## Volume per atom, Young's modulus and bulk modulus of crystals that contain cobalt

This table reports the volume per atom, Young's modulus and bulk modulus of 10 crystals that contain cobalt, calculated with MACE-MPA-0 using MACE.

```
crystal        structure  volume per atom (Å³)  Young's modulus (GPa)  bulk modulus (GPa)
Mn7Co               Cmmm                  11.1                 177.23                  88
SrYCo4C4            F222                  11.6                 164.02                 183
CoNi9Pt2          P4/mmm                  11.8                 254.23                 219
TaAl2Co3            Pmma                  12.6                 192.15                 205
MnCo4Pd2Pt          Pmmm                  13.2                 220.95                 174
Al6Co2NiCuAg2       Pmm2                  13.5                 110.23                 131
CoPtSiGe            P2_1                  14.0                  98.75                 148
Zr3CoRuWSi3           Pm                  15.9                 228.91                 187
Mn3CoTe4            C2/m                  21.6                  59.59                  40
LaGaInCo            Cmmm                  22.0                  82.73                  65
```

The lowest Young's modulus is found for Mn3CoTe4 (59.59 GPa), the highest Young's modulus for CoNi9Pt2 (254.23 GPa). Moving to entries with a higher Young's modulus, one usually finds that the bulk modulus is higher as well. This does not hold for Mn7Co compared with CoPtSiGe. With a higher Young's modulus, 177.23 GPa versus 98.75 GPa, Mn7Co nonetheless has a lower bulk modulus, 88 GPa versus 148 GPa.